### Maximum gap near the Fermi level and distance to the site's neighbours of point defects in crystals that contain scandium

r2SCAN calculations in the unnamed code give the maximum gap near the Fermi level and distance to the site's neighbours of the 10 point defects in crystals that contain scandium listed here.

| crystal | crystal structure | defect | max. gap near the Fermi level (eV) | mean distance to neighbours (Å) |
|---|---|---|---|---|
| YScSiO5 | C2 | F-doped, cell of 32 atoms | 4.717 | 1.68 |
| Sc2AlGaO6 | Cm | 12.5% Mg | 2.936 | 1.95 |
| ScVO4 | I4_1/a | 25% Pb | 2.401 | 2.06 |
| ScAl2GaN4 | Pm | Mg-doped, +3% biaxial strain in the (010) plane, cell of 32 atoms | 2.865 | 2.07 |
| Sc2Ge2O7 | C2/m | S-doped, cell of 33 atoms | 4.214 | 2.11 |
| CuScO2 | P6_3/mmc | 6.25% P | 1.670 | 2.13 |
| Sc2GaInN4 | P3m1 | O-doped, cell of 32 atoms | 1.619 | 2.18 |
| ScInCdO4 | R3m | Zr-doped, cell of 28 atoms | 1.942 | 2.18 |
| Sc2AlN3 | P4/mmm | O-doped, cell of 48 atoms | 0.666 | 2.24 |
| Y3Sc4N7 | R3m | 11.1% Hf | 0.384 | 2.25 |

Of all entries, Y3Sc4N7 with 11.1% Hf has the largest distance to the site's neighbours (2.25 Å) and F-doped YScSiO5 the smallest (1.68 Å). A larger maximum gap near the Fermi level tends to go with a smaller distance to the site's neighbours. One exception is S-doped Sc2Ge2O7. Its maximum gap near the Fermi level is larger than that of ScVO4 with 25% Pb, 4.214 eV against 2.401 eV, but its distance to the site's neighbours is larger, 2.11 Å against 2.06 Å. Averaged over the 6 crystals that contain oxygen, the distance to the site's neighbours is 2.02 Å, against 2.19 Å for the others.